Each of the 7 single layers in this table has its ionisation energy and minimum direct gap given, calculated with revPBE+D3(BJ) in CP2K. The geometries come from an earlier relaxation with PBE+D3(BJ), not from the method used for the values.

\begin{tabular}{lrr}
\hline
crystal & ionisation energy (eV) & minimum direct gap (eV) \\
\hline
BiSbSe3 & 5.584 & 1.13 \\
Sb2S3 & 6.233 & 1.35 \\
Sb2S2O & 4.415 & 0.35 \\
GaSe & 5.773 & 2.18 \\
GeAsSe & 5.554 & 1.96 \\
BiSb3Te4Se2 & 4.981 & 1.05 \\
BiSb3Te6 & 4.984 & 1.07 \\
\hline
\end{tabular}

The minimum direct gap ranges from 0.35 eV for Sb2S2O up to 2.18 eV for GaSe. Crystals with a higher ionisation energy mostly have a larger minimum direct gap too. Compare BiSbSe3 and GeAsSe. The ionisation energy of BiSbSe3 is higher, 5.584 eV against 5.554 eV, but its minimum direct gap is smaller: 1.13 eV against 1.96 eV.